## Computed volume per atom, refractive index at 589 nm and density across crystals that contain oxygen

Here you will find 11 crystals that contain oxygen with their volume per atom, refractive index at 589 nm and density, each value calculated using SCAN as implemented in VASP 6.6.1.

```json
[
  {"crystal": "BeO", "structure": "P4_2/mnm", "volume per atom (Å³)": 7.08, "refractive index at 589 nm": 1.67, "density (g/cm³)": 2.935},
  {"crystal": "LaAlO3", "structure": "R-3c", "volume per atom (Å³)": 10.84, "refractive index at 589 nm": 2.11, "density (g/cm³)": 6.552},
  {"crystal": "NaNbO3", "structure": "P4mm", "volume per atom (Å³)": 12.72, "refractive index at 589 nm": 2.40, "density (g/cm³)": 4.279},
  {"crystal": "LiNbO3", "structure": "P4mm", "volume per atom (Å³)": 12.80, "refractive index at 589 nm": 2.26, "density (g/cm³)": 3.836},
  {"crystal": "BaTiO3", "structure": "P4mm", "volume per atom (Å³)": 13.01, "refractive index at 589 nm": 2.53, "density (g/cm³)": 5.954},
  {"crystal": "Ta2PbBi2O9", "structure": "I4/mmm", "volume per atom (Å³)": 13.41, "refractive index at 589 nm": 2.61, "density (g/cm³)": 10.003},
  {"crystal": "LaTaSn2O6", "structure": "Fm-3m", "volume per atom (Å³)": 15.78, "refractive index at 589 nm": 3.01, "density (g/cm³)": 6.874},
  {"crystal": "BaHfAs2O8", "structure": "P-3m1", "volume per atom (Å³)": 16.09, "refractive index at 589 nm": 1.81, "density (g/cm³)": 5.105},
  {"crystal": "BaHfSb2O8", "structure": "P-3m1", "volume per atom (Å³)": 17.63, "refractive index at 589 nm": 1.91, "density (g/cm³)": 5.394},
  {"crystal": "Ba3SnO4", "structure": "Amm2", "volume per atom (Å³)": 20.11, "refractive index at 589 nm": 2.37, "density (g/cm³)": 6.137},
  {"crystal": "Ba3PbO4", "structure": "Amm2", "volume per atom (Å³)": 20.47, "refractive index at 589 nm": 2.41, "density (g/cm³)": 6.926}
]
```

- As a rough rule in this set, the higher the density, the higher the refractive index at 589 nm, with some pairs breaking the pattern.
- Compare LaAlO3 with NaNbO3. The density is 6.552 g/cm³ for LaAlO3 and 4.279 g/cm³ for NaNbO3, so LaAlO3 has the higher density. Even so, its refractive index at 589 nm is lower: 2.11 against 2.40.
- The highest refractive index at 589 nm in the table belongs to LaTaSn2O6, at 3.01. At the other end, BeO has the lowest refractive index at 589 nm, at 1.67.